The table lists the distance to the site's neighbours and density of states near the Fermi level of 11 point defects in crystals that contain nickel, all calculated with PBE in the unnamed plane-wave code.

```
crystal      crystal structure                                                             defect  mean distance to neighbours (Å)  DOS within 0.4 eV of the Fermi level (states/eV per atom)
LaNiC2                    Amm2                                          B-doped, cell of 32 atoms                           1.4589                                                      0.425
NiB                       Cmcm                                                             25% Cu                           2.2122                                                      0.389
Ni3S2                      R32                     25% Cl, −3% biaxial strain in the (0001) plane                           2.3409                                                      0.649
Ni3Sn2Sb2                 C2/m                      10% Si, −1% biaxial strain in the (001) plane                           2.4730                                                      0.438
Fe6Co5Ni                  Pmmm                                                             20% Zn                           2.5346                                                      0.920
NiSi                     P2_13                                                             25% Al                           2.5378                                                      0.410
MnFe2Ni7Pt2               Pmm2                                                           12.5% Cu                           2.5454                                                      0.837
Ni2Pt2Si3Ge               P4mm  Co-doped, −2% biaxial strain in the (001) plane, cell of 32 atoms                           2.6240                                                      0.308
Fe3CoNi3Pt5               P2/m                                                           8.33% Al                           2.6729                                                      0.822
TiNi                    P2_1/m                  8.33% Ag, −1.5% biaxial strain in the (010) plane                           2.7105                                                      0.976
ZnNiSn2                  P-3m1                   11.1% Ag, −2% biaxial strain in the (0001) plane                           2.8137                                                      0.387
```

Of the crystals in the table, ZnNiSn2 with 11.1% Ag had the largest distance to the site's neighbours, at 2.8137 Å, and B-doped LaNiC2 the smallest, at 1.4589 Å. No clear relation between the density of states near the Fermi level and the distance to the site's neighbours was seen in this table. NiB with 25% Cu and ZnNiSn2 with 11.1% Ag had nearly the same density of states near the Fermi level, 0.389 states/eV per atom and 0.387 states/eV per atom, but clearly different distances to the site's neighbours, 2.2122 Å and 2.8137 Å.